**Density of states near the Fermi level, surface energy, work function and mean nearest-neighbour distance of films with (11-20) faces**

This section reports the density of states near the Fermi level, surface energy, work function and mean nearest-neighbour distance of 10 films with (11-20) faces. The values were computed at the r2SCAN+rVV10 level using the unnamed plane-wave code.

```
crystal             crystal structure    film  DOS within 0.2 eV of the Fermi level (states/eV per atom)  surface energy (J/m²)  work function (eV)  mean nearest-neighbour distance (Å)
NbN(11-20)                    WC type  11.7 Å                                                      0.392                  3.535               4.232                                 2.17
Ta2BP(11-20)                     R-3m   5.0 Å                                                      0.526                  2.844               4.603                                 2.29
Ti2CoNi2Si4(11-20)               P3m1   3.8 Å                                                      0.688                  2.290               4.378                                 2.26
Co2NiSi6(11-20)                 P-3m1   3.8 Å                                                      0.476                  1.934               4.816                                 2.27
CoPtSi4(11-20)                   R-3m   5.8 Å                                                      0.414                  1.775               5.005                                 2.29
WMoN2(11-20)                     P3m1   4.4 Å                                                      0.382                  1.712               3.648                                 1.96
ThAl2(11-20)                   P6/mmm  11.0 Å                                                      0.571                  1.694               4.155                                 2.79
MoGeO2(11-20)                    R-3m   5.6 Å                                                      0.261                  1.201               4.309                                 2.02
InCu2Sb(11-20)                  P-6m2   8.4 Å                                                      0.479                  1.105               4.596                                 2.56
LaI(11-20)                  NiAs type   9.9 Å                                                      0.789                  0.780               2.314                                 3.26
```

The density of states near the Fermi level ranges from 0.261 states/eV per atom for MoGeO2(11-20) to 0.789 states/eV per atom for LaI(11-20). Crystals with a higher density of states near the Fermi level tend to have a larger mean nearest-neighbour distance as well. The tendency does not hold for Ti2CoNi2Si4(11-20) and InCu2Sb(11-20): Ti2CoNi2Si4(11-20) has the higher density of states near the Fermi level, 0.688 states/eV per atom against 0.479 states/eV per atom, but a smaller mean nearest-neighbour distance, 2.26 Å against 2.56 Å.